For 9 crystals of space group Im-3m, mean nearest-neighbour distance, degree of spin polarisation near the Fermi level and net spin moment per atom were computed using PBE in VASP, and the results are collected below.

| crystal | mean nearest-neighbour distance (Å) | degree of spin polarisation (%) | net moment per atom (μB) |
|---|---|---|---|
| HfAl3Co4 | 2.55 | 40.94 | 0.1 |
| FeMo7 | 2.71 | 13.88 | 0.2 |
| Au7Mo | 2.86 | 27.16 | 0.5 |
| MnAl3Ni4 | 2.51 | 23.28 | 0.5 |
| CoRu7 | 2.62 | 2.80 | 0.6 |
| Al3FeCo4 | 2.47 | 90.44 | 0.6 |
| Fe5W3 | 2.57 | 35.07 | 1.1 |
| Mn3Fe5 | 2.44 | 49.40 | 1.7 |
| Fe4Co3Ni | 2.46 | 71.65 | 2.1 |

At 2.86 Å, the mean nearest-neighbour distance of Au7Mo is the largest in the set, while Mn3Fe5 sits at the bottom with 2.44 Å. In general, the mean nearest-neighbour distance falls as the degree of spin polarisation near the Fermi level rises, with a few departures. Au7Mo and CoRu7 go against this: Au7Mo has the higher degree of spin polarisation near the Fermi level (27.16 % against 2.80 %), yet its mean nearest-neighbour distance is larger, 2.86 Å against 2.62 Å.